# Crystals that contain aluminium: minimum direct gaps

I used VASP with TASK to calculate the minimum direct gaps of 8 crystals that contain aluminium, and the table lists the results. Before these calculations, I relaxed the crystal structures with r2SCAN. The mean atomic mass is fixed by the formula of each crystal and is therefore not a calculated result.

```
crystal       structure  mean atomic mass (u)  minimum direct gap (eV)
AlIn2AsP2          P3m1                 65.58                    2.192
GaAlN2            I-42d                 31.18                    4.203
TiMnAlPt          F-43m                 81.22                    0.732
AlGa2InAs4        P-4m2                 72.62                    1.453
AlSb        zinc blende                 74.37                    2.987
AlAs        zinc blende                 50.95                    3.793
AlPSe4              I-4                 62.31                    2.602
Al3SbAs2          I-4m2                 58.76                    2.342
```

Of the crystals in the table, GaAlN2 has the largest minimum direct gap (4.203 eV) and TiMnAlPt the smallest (0.732 eV). A higher mean atomic mass usually goes with a smaller minimum direct gap in this table. The tendency does not hold for AlSb and AlIn2AsP2. The mean atomic mass is 74.37 u for AlSb and 65.58 u for AlIn2AsP2, so it is higher for AlSb, whereas the minimum direct gap of AlSb (2.987 eV) is larger than that of AlIn2AsP2 (2.192 eV).